## Mean nearest-neighbour distance, formation energy and minimum direct gap across crystals of space group Immm

Below you'll find 9 crystals of space group Immm with their mean nearest-neighbour distance, formation energy and minimum direct gap. These are calculated values. The method was PBE, run in CP2K 2026.2.

```
crystal,mean nearest-neighbour distance (Å),formation energy (eV/atom),minimum direct gap (eV)
HfSi2SnO8,1.8583,-2.360,2.2
TaNbAl2O8,1.9600,-2.822,1.6
Zr2HfTiO8,2.0286,-3.320,2.5
Sc4InN5,2.2417,-1.512,0.8
Hf2SN2,2.2262,-1.845,2.2
CdPb2Se3,2.9522,-0.535,1.0
Y2TaNbO8,2.0251,-3.092,2.3
Mg6SiGe2,2.7876,-0.212,0.4
RbO,2.1984,-0.954,1.8
```

Crystals with a larger mean nearest-neighbour distance mostly have a higher formation energy as well. It is a tendency, not a strict rule. Zr2HfTiO8 is one case that doesn't fit. Its mean nearest-neighbour distance of 2.0286 Å is larger than the 1.8583 Å of HfSi2SnO8. Its formation energy of -3.320 eV/atom is lower than the -2.360 eV/atom of HfSi2SnO8. CdPb2Se3 has the largest mean nearest-neighbour distance in the table, at 2.9522 Å. HfSi2SnO8 has the smallest, at 1.8583 Å. Whether every crystal here can be made is a separate question. These calculations do not answer it, and some of the crystals exist only on paper.